# Computed minimum direct gap and effective electron mass for a set of crystals of space group P2

What follows is a table of minimum direct gap and effective electron mass for 12 crystals of space group P2, computed with VASP at the mBJ level. Structural relaxation was done in a separate, earlier step with r2SCAN, and the values here were computed on the resulting structures. The column with the mean atomic mass is taken from the formula of each crystal rather than from the calculations.

| crystal | mean atomic mass (u) | minimum direct gap (eV) | electron mass (mₑ) |
|---|---|---|---|
| HfSiGeO6 | 41.69 | 7.34 | 1.3 |
| SiGeO4 | 27.45 | 6.96 | 0.6 |
| ZrSiGeO6 | 31.99 | 6.59 | 3.7 |
| SiGeSnO6 | 35.05 | 5.42 | 0.6 |
| HfSi2SnO8 | 40.11 | 5.32 | 0.6 |
| YScTaNbO8 | 44.64 | 4.64 | 2.7 |
| YTaNbInO8 | 50.46 | 4.60 | 2.3 |
| Y2TaNbO8 | 48.30 | 4.53 | 3.4 |
| LuYTaNbO8 | 55.48 | 4.49 | 3.7 |
| Sc2TaNbO8 | 40.98 | 4.43 | 2.0 |
| HfSn3O8 | 55.22 | 4.17 | 0.4 |
| Si10GeSn5 | 59.19 | 0.48 | 0.3 |

With minimum direct gaps of 4.49 eV and 4.43 eV, LuYTaNbO8 and Sc2TaNbO8 are almost alike in this respect, yet their effective electron masses differ clearly, at 3.7 mₑ and 2.0 mₑ. There is no evident connection between the minimum direct gap and the effective electron mass of the crystals listed here. It should be kept in mind that calculations like these cannot tell whether all of the crystals can be made, and some of them have so far existed only on paper.